# Calculated maximum zone-centre phonon frequency without LO shift, density and volume per atom of crystals of space group R3m

The table below lists the maximum zone-centre phonon frequency without LO shift, density and volume per atom of 16 crystals of space group R3m, all calculated with PBEsol in VASP.

```
crystal    max. phonon at Γ, no LO shift (cm⁻¹)  density (g/cm³)  volume per atom (Å³)
ZnSiN2                                   999.04              4.8                 10.46
InCdAsS                                  270.55              5.2                 26.60
InTlP2                                   312.52              6.0                 26.24
ScGaHgO4                                 631.86              7.2                 12.52
AlAgS2                                   445.54              4.6                 17.98
LaLuCO                                   530.38              8.9                 16.02
AuSbSeS                                  378.32              6.4                 28.06
MgHgO2                                   569.06              7.4                 14.37
MgPbS2                                   328.35              4.4                 27.73
LiAlTe2                                  399.44              4.1                 29.16
Al4GaP5                                  469.80              2.7                 20.40
RbBrO3                                   771.94              4.0                 17.64
SrZrO3                                   574.37              5.3                 14.18
GeSn3Se4                                 147.46              6.0                 25.56
Zn3Cd2Te5                                192.88              5.8                 30.38
GaIn4As5                                 249.02              5.5                 27.15
```

ZnSiN2 has the highest maximum zone-centre phonon frequency without LO shift in the table, at 999.04 cm⁻¹, and GeSn3Se4 the lowest, at 147.46 cm⁻¹. Here maximum zone-centre phonon frequency without LO shift and volume per atom pull in opposite directions. Where the maximum zone-centre phonon frequency without LO shift is higher, the volume per atom is usually smaller.

Compare LiAlTe2 with GeSn3Se4. LiAlTe2 has a higher maximum zone-centre phonon frequency without LO shift, 399.44 cm⁻¹ against 147.46 cm⁻¹, and still its volume per atom, at 29.16 Å³, is larger than that of GeSn3Se4, at 25.56 Å³. Likewise, AuSbSeS has a higher maximum zone-centre phonon frequency without LO shift than InCdAsS (378.32 cm⁻¹ and 270.55 cm⁻¹ respectively), yet its volume per atom is larger: 28.06 Å³, compared with 26.60 Å³ for InCdAsS. Split the table in two. The 5 crystals that contain oxygen average 615.52 cm⁻¹ in maximum zone-centre phonon frequency without LO shift, the others 381.17 cm⁻¹.